**Calculated maximum shift of a host atom and outward shift of the neighbours of point defects in crystals that contain phosphorus**

We calculated the maximum shift of a host atom and outward shift of the neighbours of 10 point defects in crystals that contain phosphorus with GFN1-xTB in tblite. The results are collected in the table.

\begin{tabular}{lrrrr}
\hline
crystal & crystal structure & defect & max. shift of a host atom (Å) & mean outward shift of neighbours (Å) \\
\hline
Al3GaAs2P2 & Pm & As-on-P antisite (next to 3 Al and 1 Ga), cell of 32 atoms & 0.05 & 0.1 \\
In2AsP & P-4m2 & As-on-P antisite, cell of 32 atoms & 0.05 & 0.0 \\
GaIn4AsP4 & R3m & As-on-P antisite (site 3 of 4), cell of 30 atoms & 0.05 & 0.0 \\
Al2GaAs2P & P3m1 & P-on-As antisite (next to 4 Al), cell of 24 atoms & 0.07 & 0.0 \\
Al5As4P & Cm & P-on-As antisite (site 4 of 4), cell of 30 atoms & 0.06 & -0.1 \\
Ga2In2AsP3 & Cmm2 & As-on-In antisite, cell of 32 atoms & 0.45 & -0.1 \\
B12BiSb2As3P6 & Pm & B vacancy (site 7 of 9), cell of 23 atoms & 0.33 & -0.2 \\
B3AsP2 & P3m1 & B vacancy (next to 1 As and 3 P), cell of 23 atoms & 0.24 & -0.2 \\
Al2Ga4As3P3 & Cm & P vacancy (site 1 of 3), cell of 35 atoms & 0.63 & -0.2 \\
In7As2P5 & C2 & P vacancy (site 3 of 3), cell of 27 atoms & 0.77 & -0.4 \\
\hline
\end{tabular}

In general, the maximum shift of a host atom is smaller where the outward shift of the neighbours is larger. The As-on-In antisite in Ga2In2AsP3 does not follow this tendency: its outward shift of the neighbours is larger than that of the B vacancy in B3AsP2 (-0.1 Å compared with -0.2 Å), yet its maximum shift of a host atom is larger (0.45 Å compared with 0.24 Å).